## Computed elastic constant C44, elastic constant C33, bulk modulus and formation energy, crystals of three elements

Calculations with MACE-MPA-0 in MACE gave the elastic constant C44, elastic constant C33, bulk modulus and formation energy of the 11 crystals of three elements in this table.

```
crystal	structure	C44 (GPa)	C33 (GPa)	bulk modulus (GPa)	formation energy (eV/atom)
FeCo2Ni4	R-3m	81	372	196.9	0.0217
Al3Pt4Ir	P3m1	62	367	196.1	-0.6542
BaSrH4	P4/mmm	24	64	31.8	-0.5528
Ni2AuSn	P4/mmm	70	152	135.7	-0.0925
TaVC	P3m1	78	455	247.7	-0.5637
In8AsP7	R3	27	89	54.9	-0.0886
TaW3Si8	I4/mmm	175	650	288.3	-0.3731
CoCu9Pt2	P4/mmm	91	184	149.7	-0.0379
Cs2IBr	P4/mmm	3	24	11.0	-1.7642
CoPt3Si4	I4mm	79	415	203.2	-0.5395
Mg5ZnO6	P4/mmm	123	253	152.3	-2.6008
```

The order by elastic constant C33 and the order by bulk modulus agree without exception. Of these, TaW3Si8 has the highest elastic constant C33 (650 GPa) and Cs2IBr the lowest elastic constant C33 (24 GPa).